Volume per atom and density computed for crystals of space group R3m

For 12 crystals of space group R3m, the volume per atom and density were calculated with PBEsol in the unnamed plane-wave code and collected in the table below. The mean atomic mass was not a calculated result. It followed directly from the chemical formula.

| crystal | volume per atom (Å³) | density (g/cm³) | mean atomic mass (u) |
|---|---|---|---|
| TiC | 13.2 | 3.77 | 29.94 |
| TiVMoC2 | 10.9 | 6.67 | 43.76 |
| Al2TeC | 19.0 | 4.24 | 48.39 |
| HfMo2Si2N5 | 9.3 | 8.89 | 49.66 |
| Zn3CdSeS3 | 21.3 | 4.72 | 60.46 |
| Nb2GaC | 14.1 | 7.85 | 66.89 |
| TiTa2NbCo8 | 12.1 | 11.14 | 81.18 |
| Ge11Sn3 | 25.3 | 5.41 | 82.50 |
| Ga2SbAs | 25.6 | 5.45 | 84.03 |
| Zn5Te4Se | 26.8 | 5.68 | 91.63 |
| Ge11Pb3 | 26.5 | 6.36 | 101.47 |
| MgAu2Sn2Pb | 24.3 | 9.84 | 143.81 |

Zn5Te4Se showed the largest volume per atom in the table (26.8 Å³), while the smallest volume per atom, 9.3 Å³, was found for HfMo2Si2N5. Crystals with a higher mean atomic mass tended to have a larger volume per atom as well. Compared with TiC, HfMo2Si2N5 had a higher mean atomic mass, 49.66 u against 29.94 u, but a smaller volume per atom, 9.3 Å³ against 13.2 Å³, contrary to the tendency. Another exception was found for TiTa2NbCo8 and Al2TeC. Although TiTa2NbCo8 had the higher mean atomic mass, at 81.18 u compared with 48.39 u for Al2TeC, its volume per atom (12.1 Å³) was smaller than that of Al2TeC (19.0 Å³). A mean volume per atom of 12.1 Å³ was found for the 3 crystals that contain titanium, compared with 21.4 Å³ for the remainder.